For 10 molybdenum-doped crystals that contain oxygen I have put together the distance to the site's neighbours, change in volume per atom and substitution energy below. None of these numbers are measured. They come from PBEsol calculations run in the unnamed code.

\begin{tabular}{lrrrrr}
\hline
crystal & crystal structure & defect & mean distance to neighbours (Å) & change in volume (\%) & substitution energy (eV) \\
\hline
VO2 & P4\_2/mnm & Mo-doped, cell of 24 atoms & 1.95 & 2.04 & 1.5 \\
Ta3VO10 & Amm2 & Mo-doped, cell of 42 atoms & 1.87 & 1.82 & 2.6 \\
ScV2AgO7 & C2 & Mo-doped, cell of 33 atoms & 1.82 & 0.17 & 2.3 \\
In2O3 & R-3c & Mo-doped, cell of 40 atoms & 2.07 & -0.09 & 0.8 \\
MgTaNbO6 & P-42\_1m & Mo-doped, cell of 36 atoms & 1.96 & -0.47 & 3.2 \\
Ba2LaTaO6 & R-3 & Mo-doped, cell of 40 atoms & 1.97 & -0.52 & 3.8 \\
TaAgO3 & R-3c & Mo-doped, cell of 40 atoms & 1.95 & -0.53 & 3.7 \\
ScTaO4 & P2/c & Mo-doped, cell of 24 atoms & 1.98 & -0.58 & 4.0 \\
ZrO2 & P2\_1/c & Mo-doped, cell of 24 atoms & 2.10 & -1.24 & 5.7 \\
KNbO3 & Amm2 & Mo-doped, cell of 30 atoms & 1.94 & -2.16 & 2.7 \\
\hline
\end{tabular}

The change in volume per atom ranges from -2.16 % for Mo-doped KNbO3 up to 2.04 % for Mo-doped VO2. The substitution energy and the change in volume per atom mostly move in opposite directions here, with a higher substitution energy usually meaning a smaller change in volume per atom. Compare Mo-doped Ba2LaTaO6 with Mo-doped KNbO3: the substitution energy is 3.8 eV for Mo-doped Ba2LaTaO6 and 2.7 eV for Mo-doped KNbO3, so Mo-doped Ba2LaTaO6 has the higher substitution energy. Even so, its change in volume per atom of -0.52 % is larger than the -2.16 % of Mo-doped KNbO3. These are neutral defects, with energies given for exchange of atoms with the pure elements.